# Computed volume per atom and formation energy of crystals that contain sulfur

This table collects calculated volume per atom and formation energy for 18 crystals that contain sulfur. The method throughout is PET-OMAD-S, and the program is UPET.

```
crystal         structure  volume per atom (Å³)  formation energy (eV/atom)
SrBi2S6             P-31m                27.045                      −0.318
Cd4Hg4TeSe4S3         R3m                27.828                      −0.362
Cd4TeSe2S              Cm                28.617                      −0.523
SnPb4S5            I4/mmm                25.322                      −0.531
Zn6Te3Se2S             Pm                24.470                      −0.534
Pb2SeS               R-3m                27.052                      −0.537
MgAg2SnS4             I-4                23.209                      −0.551
Zn2HgSeS2            Imm2                21.988                      −0.571
MgHg2S3             I-4m2                24.299                      −0.596
Nb2S5                Pmmn                24.789                      −0.659
AlAgSeS        I2_12_12_1                22.275                      −0.660
Zn3Cd3SeS5             Cm                22.405                      −0.687
Ga2S3                  Cc                21.328                      −0.691
Al2Ag2SeS3             C2                21.459                      −0.710
Hf2Sn2TeS7             Cm                23.754                      −0.889
SrLi2Ta2S7         I4/mmm                19.731                      −1.183
ZrHf3Si4Se2S2        I4mm                17.014                      −1.188
Mg5TeSe2S2             Cm                20.223                      −1.228
```

Of the crystals listed, SrBi2S6 has the highest formation energy, at −0.318 eV/atom, and Mg5TeSe2S2 has the lowest formation energy, at −1.228 eV/atom. The formation energy and the volume per atom tend to go together here. Where the formation energy is higher, the volume per atom is mostly larger as well.

Compare Zn2HgSeS2 with Hf2Sn2TeS7: the formation energy of Zn2HgSeS2 is higher (−0.571 eV/atom against −0.889 eV/atom), while its volume per atom is smaller (21.988 Å³ against 23.754 Å³). This runs against the tendency. Comparing MgAg2SnS4 with Nb2S5 gives one more exception: MgAg2SnS4 has a higher formation energy, −0.551 eV/atom against −0.659 eV/atom, yet a smaller volume per atom, 23.209 Å³ against 24.789 Å³.